Survey of electron affinity, ionisation energy and band gap in sheets that contain selenium

We ran HSEsol calculations in VASP 6.6.1 for 13 sheets that contain selenium. The table gives the resulting electron affinity, ionisation energy and band gap for each of them. We took structures that had already been relaxed with PBE+D3(BJ).

\begin{tabular}{lrrrr}
\hline
crystal & form & electron affinity (eV) & ionisation energy (eV) & band gap (eV) \\
\hline
GaSe & turned 180°, Se over a hollow & 3.73 & 5.947 & 2.2 \\
InSe & turned 180°, Se over Se & 4.36 & 6.266 & 1.9 \\
As2Se3 & 2 layers & 3.87 & 5.644 & 1.8 \\
MoSe2 & 2 layers & 3.93 & 5.541 & 1.6 \\
WSe2 & 4 layers & 3.82 & 5.309 & 1.5 \\
WSeS & 4 layers & 4.31 & 5.635 & 1.3 \\
Sb2TeSe2 & single layer & 4.62 & 5.831 & 1.2 \\
Sb2Se3 & 2 layers & 4.21 & 5.399 & 1.2 \\
PtSe2 & parallel, Se over Pt & 4.52 & 5.702 & 1.2 \\
HfSe2 & turned 180°, Se over a hollow & 5.52 & 6.676 & 1.2 \\
SnSe2 & 5 layers & 5.30 & 6.399 & 1.1 \\
GeSn3Se8 & single layer & 5.42 & 6.426 & 1.0 \\
ZrSe2 & 2 layers & 5.14 & 6.020 & 0.9 \\
\hline
\end{tabular}

HfSe2 stands out with the largest electron affinity in the table (5.52 eV), and GaSe has the smallest electron affinity (3.73 eV). Sorting the table by electron affinity shows that the band gap mostly goes the other way, so a larger electron affinity tends to go with a smaller band gap. An exception to this trend shows up with InSe and WSe2. Although InSe has the larger electron affinity of the two (4.36 eV against 3.82 eV), its band gap is larger, at 1.9 eV against 1.5 eV. Take InSe and WSeS. Their electron affinity is almost the same, 4.36 eV and 4.31 eV, but the band gap comes out clearly different, 1.9 eV and 1.3 eV.